## Calculated band gaps for crystals of space group P4mm

For 14 crystals of space group P4mm, we calculated the band gaps with PBE, using CP2K, and collect the results here. Before these calculations, the crystal structures were relaxed with PBE+D3(BJ). The mean atomic mass column is taken from the formulas rather than computed.

| crystal | band gap (eV) | mean atomic mass (u) |
|---|---|---|
| SrZrI2O2 | 1.176 | 77.44 |
| NaNbSb2O6 | 0.606 | 45.54 |
| Ba2GaAuCl8 | 0.000 | 68.75 |
| CaZrI2O2 | 1.062 | 69.52 |
| KNbSb2O6 | 0.736 | 47.15 |
| ZrPbI2O2 | 1.034 | 97.37 |
| Ba2AlAuCl8 | 0.000 | 65.18 |
| BaZrI2O2 | 1.060 | 85.73 |
| LiNbSb2O6 | 0.559 | 43.94 |
| ZnSnO2 | 1.505 | 54.02 |
| Ba2ScAuCl8 | 0.000 | 66.68 |
| CdSnO2 | 0.589 | 65.78 |
| Ta4SeS | 0.000 | 139.14 |
| Ba2InAuCl8 | 0.000 | 72.50 |

- The series LiNbSb2O6 0.559 eV, NaNbSb2O6 0.606 eV, KNbSb2O6 0.736 eV shows the band gap going up at each step down the group.
- In this table, band gap and mean atomic mass show no clear relation.
- Averaged over the 9 entries that contain oxygen, the band gap is 0.925 eV. For the rest it is 0.000 eV.